The numbers in this table are calculated, not measured: density, mean nearest-neighbour distance and formation energy for 6 crystals of space group P-6m2, from PBEsol runs in VASP. Mean atomic mass is worked out from the formula, not computed in the runs.

```
crystal	density (g/cm³)	mean nearest-neighbour distance (Å)	mean atomic mass (u)	formation energy (eV/atom)
Cu3Te2Se	6.368	2.4661	87.5	0.02
ScZn2Te3F	6.623	2.6445	82.5	-1.02
Ta6AlSnC4	13.159	2.3034	106.6	-0.56
GaIr2Sn	13.455	2.5875	143.2	-0.18
BaNa4CS	2.602	2.7321	39.1	0.15
ZrHf5	12.707	2.9066	163.9	0.02
```

Mean atomic mass and density tend to go up together here: where the mean atomic mass is higher, the density is mostly higher as well. Not every pair follows it. For Cu3Te2Se the mean atomic mass is 87.5 u and for ScZn2Te3F it is 82.5 u, but the density of Cu3Te2Se (6.368 g/cm³) is lower than that of ScZn2Te3F (6.623 g/cm³). Although the atoms of Cu3Te2Se are heavier on average than those of ScZn2Te3F, Cu3Te2Se is the less dense one. Its volume per atom is 22.808 Å³ compared with 20.686 Å³, and that more than makes up for the extra mass. GaIr2Sn comes out with the highest density, 13.455 g/cm³. The lowest density belongs to BaNa4CS, at 2.602 g/cm³.